The following table holds 16 point defects in crystals that contain cobalt. For each of them the density of states near the Fermi level, distance to the site's neighbours and substitution energy were calculated with HSE06, and the program used was the unnamed code.

```
crystal,crystal structure,defect,DOS within 0.4 eV of the Fermi level (states/eV per atom),mean distance to neighbours (Å),substitution energy (eV)
CoPtO2,R-3m,"Ni-doped, cell of 28 atoms",0.092,1.980,0.423
TiCo2,cubic Laves,"Cu-doped, cell of 24 atoms",0.884,2.339,-0.129
AlCo,CsCl type,"Si-doped, cell of 32 atoms",0.336,2.382,0.508
HfCo4Ge6,I-42m,"Sb-doped, cell of 33 atoms",0.372,2.400,0.901
CoSi2,fluorite,"Ir-doped, cell of 24 atoms",0.263,2.424,-0.639
AlFeCo2,Heusler,"Mn-doped, cell of 32 atoms",0.349,2.546,0.867
TaCo3,Cu3Au type,"Hf-doped, cell of 32 atoms",0.338,2.573,-0.059
AlCo2Si2,P-3m1,"Ga-doped, cell of 45 atoms",0.259,2.575,0.704
TaAlCo2,Heusler,"Ni-doped, cell of 32 atoms",0.143,2.594,-0.262
TiCoSi,P-62m,"Fe-doped, cell of 27 atoms",0.341,2.594,0.977
Al6CoRh2Ru3,Cmmm,"Pt-doped, cell of 48 atoms",0.261,2.631,-2.135
Hf4Co7Ge6,Im-3m,"Ti-doped, cell of 34 atoms",0.441,2.724,0.430
CoSn2,I4/mcm,"Rh-doped, cell of 24 atoms",0.315,2.754,-2.019
ScZr3Co8,R3m,"Ti-doped, cell of 48 atoms",0.780,2.801,0.155
ZrCo2Si2,I4/mmm,"W-doped, cell of 25 atoms",0.308,2.916,3.616
Zr6In2Co,P-62m,"Hf-doped, cell of 27 atoms",0.864,3.217,0.149
```

The substitution energy is highest for W-doped ZrCo2Si2, at 3.616 eV, and lowest for Pt-doped Al6CoRh2Ru3, at -2.135 eV. For these crystals, the substitution energy does not rise or fall in any regular way with the density of states near the Fermi level. Averaged over the 3 crystals that contain zirconium, the substitution energy is 1.307 eV, compared with -0.033 eV for the remaining crystals. Each defect is neutral, and its energy assumes that atoms are exchanged with the pure elements.